Calculated mean nearest-neighbour distance and density of states near the Fermi level for crystals with the cubic perovskite structure

The table lists mean nearest-neighbour distance and density of states near the Fermi level for 11 crystals with the cubic perovskite structure. All values were calculated with revTPSS in VASP.

```
crystal  mean nearest-neighbour distance (Å)  DOS within 0.2 eV of the Fermi level (states/eV per atom)
KTaSe3                                2.7523                                                      0.410
KTaS3                                 2.6237                                                      0.335
BaBiO3                                2.3738                                                      0.161
BaNbO3                                2.2209                                                      0.250
BaTaO3                                2.2187                                                      0.234
SrNbO3                                2.1917                                                      0.241
ScInO3                                2.1871                                                      0.458
TiBiO3                                2.1353                                                      0.455
LaTiO3                                2.1328                                                      0.405
AlInO3                                1.9939                                                      0.219
AlGaO3                                1.9696                                                      0.385
```

ScInO3 has the highest density of states near the Fermi level in the table, at 0.458 states/eV per atom. BaBiO3 has the lowest, at 0.161 states/eV per atom. The mean nearest-neighbour distance and the density of states near the Fermi level show no clear relation in this table.

Averaged over the 3 crystals that contain barium, the density of states near the Fermi level is 0.215 states/eV per atom. The remaining crystals give 0.363 states/eV per atom. With a mean nearest-neighbour distance of 1.9939 Å, AlInO3 nearly matches AlGaO3 at 1.9696 Å. The density of states near the Fermi level is 0.219 states/eV per atom for AlInO3 but 0.385 states/eV per atom for AlGaO3.